Band gap and effective hole mass for crystals that contain arsenic

The band gap and effective hole mass given below for 10 crystals that contain arsenic were obtained from AK13 calculations performed with VASP. Prior to these calculations, the geometries were optimised with r2SCAN. The mean atomic mass listed in the table is not a calculated quantity but follows directly from the chemical formula.

| crystal | structure | mean atomic mass (u) | band gap (eV) | hole mass (mₑ) |
|---|---|---|---|---|
| BaAs | P-6m2 | 106.13 | 1.16 | 0.821 |
| NbRuAs | half-Heusler | 89.63 | 0.51 | 0.651 |
| MgPbAsP | I2_12_12_1 | 84.35 | 0.91 | 0.291 |
| In2AsP | I-42d | 83.88 | 1.12 | 0.245 |
| MgSnAsP | I2_12_12_1 | 62.23 | 1.99 | 0.438 |
| AlGa2As2P | Imm2 | 57.87 | 2.25 | 0.284 |
| Al7Sb2As2P3 | R3m | 48.23 | 1.43 | 0.371 |
| B7Sb2As2P3 | R3m | 40.14 | 0.86 | 0.370 |
| MgSiAsP | I2_12_12_1 | 39.57 | 2.48 | 0.454 |
| ScAsO4 | Cmmm | 30.65 | 1.86 | 2.274 |

The values of effective hole mass span the interval between 0.245 mₑ, for In2AsP, and 2.274 mₑ, for ScAsO4. The mean atomic mass and the effective hole mass do not appear to be correlated in any obvious way for these crystals. The mean effective hole mass is 0.350 mₑ for the 7 crystals that contain phosphorus and 1.249 mₑ for those that do not.